Calculations with PBEsol, run in Quantum ESPRESSO, supplied the elastic constant C44 and volume per atom of the 19 crystals with the antifluorite structure collected in the table below.

| crystal | C44 (GPa) | volume per atom (Å³) |
|---|---|---|
| Ti2Ni | 4.9 | 16.01 |
| Rb2S | 6.9 | 37.23 |
| Al2Cu | 66.8 | 15.58 |
| Li2Se | 28.6 | 17.52 |
| Hg2Ge | 0.8 | 23.73 |
| Li2O | 58.7 | 8.02 |
| Ag2S | 16.3 | 18.83 |
| Cu2C | 50.9 | 9.87 |
| Na2O | 25.6 | 13.98 |
| In2Pt | 32.8 | 21.36 |
| Al2Ir | 45.5 | 16.65 |
| Al2Pt | 46.5 | 17.05 |
| Mg2C | 57.0 | 13.27 |
| In2Sn | 9.8 | 29.30 |
| Ga2Pd | 24.5 | 17.08 |
| Li2Te | 21.3 | 22.34 |
| Ir2P | 52.5 | 14.11 |
| Al2Pd | 40.6 | 17.00 |
| Be2B | 133.1 | 7.87 |

At one end of the range stands Rb2S, whose volume per atom of 37.23 Å³ is the largest here. At the other end is Be2B, with 7.87 Å³. The elastic constant C44 and the volume per atom tend to pull in opposite directions: where the elastic constant C44 is higher, the volume per atom is usually smaller. The trend does not always hold. In2Pt has a higher elastic constant C44 than Ti2Ni (32.8 GPa against 4.9 GPa), yet its volume per atom is larger: 21.36 Å³ compared with 16.01 Å³. Also at odds with the trend are Al2Pt and Na2O. The elastic constant C44 of Al2Pt is higher (46.5 GPa against 25.6 GPa for Na2O), and yet Na2O shows a volume per atom of 13.98 Å³ while that of Al2Pt is 17.05 Å³, so it is Al2Pt whose volume per atom is larger.